# Effective hole mass and mean nearest-neighbour distance of crystals that contain barium

For 13 crystals that contain barium I calculated the effective hole mass and mean nearest-neighbour distance with PBEsol, using VASP 6.6.1. The results are in the table.

| crystal | structure | hole mass (mₑ) | mean nearest-neighbour distance (Å) |
|---|---|---|---|
| BaSrSnO4 | Cmc2_1 | 2.02 | 2.1861 |
| Ba3SrTi2O8 | Amm2 | 1.35 | 2.1668 |
| BaSrZnTeO6 | F-43m | 1.09 | 2.1362 |
| BaLi2O2 | I4_1/amd | 1.08 | 1.9740 |
| Ba2BiSbO6 | R-3 | 0.85 | 2.1879 |
| Ba3Ta2SnO9 | P6_3/mmc | 0.84 | 2.1564 |
| Ba3Ta2PbO9 | P-3m1 | 0.53 | 2.1778 |
| Ba5Se4O | I4/mmm | 0.47 | 3.0513 |
| BaCdPF | P4/nmm | 0.44 | 2.6517 |
| BaAuTeF | P4/nmm | 0.36 | 2.7433 |
| Ba8As4H2O | I4/mmm | 0.30 | 2.8169 |
| BaSrMg4Sb4 | P2/m | 0.22 | 2.9771 |
| Ba2Ca2BiAsS | I4mm | 0.20 | 2.9535 |

The smallest mean nearest-neighbour distance belonged to BaLi2O2 (1.9740 Å) and the largest mean nearest-neighbour distance to Ba5Se4O (3.0513 Å). Crystals with a larger mean nearest-neighbour distance mostly had a smaller effective hole mass. This did not hold for BaSrSnO4 compared with BaLi2O2. With a larger mean nearest-neighbour distance of 2.1861 Å against 1.9740 Å, BaSrSnO4 still had a larger effective hole mass, 2.02 mₑ against 1.08 mₑ. Ba5Se4O and Ba8As4H2O broke the trend as well: Ba5Se4O had the larger mean nearest-neighbour distance (3.0513 Å against 2.8169 Å), yet its effective hole mass was larger than that of Ba8As4H2O (0.47 mₑ against 0.30 mₑ).